The table lists defect formation energy and outward shift of the neighbours for 11 point defects in crystals that contain silicon, all calculated with r2SCAN in the unnamed plane-wave code.

```
crystal     crystal structure                                                                                      defect  defect formation energy (eV)  mean outward shift of neighbours (Å)
Zr2HfTiSi8                 Cm                                                  Si vacancy (site 7 of 8), cell of 35 atoms                         1.343                                  0.01
ZrTiSi4                  Amm2                                                  Si vacancy (site 1 of 4), cell of 29 atoms                         1.091                                 -0.06
VSi2                   P6_422                                                          V-on-Si antisite, cell of 27 atoms                         2.366                                  0.01
Si9Ge                      Cm                                           Ge-on-Si antisite (site 2 of 9), cell of 30 atoms                         0.029                                  0.03
MoSiC2                   P3m1                                                  Si vacancy (site 1 of 2), cell of 31 atoms                         5.522                                  0.20
Si5Ge3Sn6                  Cm                                 Sn-on-Si antisite (next to 2 Si and 2 Sn), cell of 28 atoms                         0.171                                  0.17
Si4GeC                   P3m1                                                         Si-on-Ge antisite, cell of 24 atoms                        -0.150                                 -0.03
Si3SnC4                  P3m1  Si-on-C antisite (site 3 of 4), −1.5% biaxial strain in the (0001) plane, cell of 32 atoms                         4.389                                  0.21
Si2GeSnC2               I-4m2                                                                Ge vacancy, cell of 53 atoms                        -0.055                                 -0.22
SiGe2Sn                 P-4m2                                                         Sn-on-Ge antisite, cell of 32 atoms                         0.299                                  0.13
VSiC2                    P3m1                                            Si-on-C antisite (next to 4 V), cell of 32 atoms                         2.834                                  0.33
```

Of all entries, the Si vacancy in MoSiC2 shows the highest defect formation energy (5.522 eV) and the Si-on-Ge antisite in Si4GeC the lowest (-0.150 eV). There is a general tendency here for a larger outward shift of the neighbours to go with a higher defect formation energy.

Compare the Sn-on-Si antisite in Si5Ge3Sn6 with the V-on-Si antisite in VSi2: the Sn-on-Si antisite in Si5Ge3Sn6 has the larger outward shift of the neighbours (0.17 Å against 0.01 Å) but the lower defect formation energy (0.171 eV against 2.366 eV). The Ge-on-Si antisite in Si9Ge and the Si vacancy in ZrTiSi4 likewise break the pattern. Although the outward shift of the neighbours of the Ge-on-Si antisite in Si9Ge is larger (0.03 Å against -0.06 Å), its defect formation energy is lower (0.029 eV against 1.091 eV). Neutral defects only, with energies taken relative to the pure elements as the source and sink of atoms.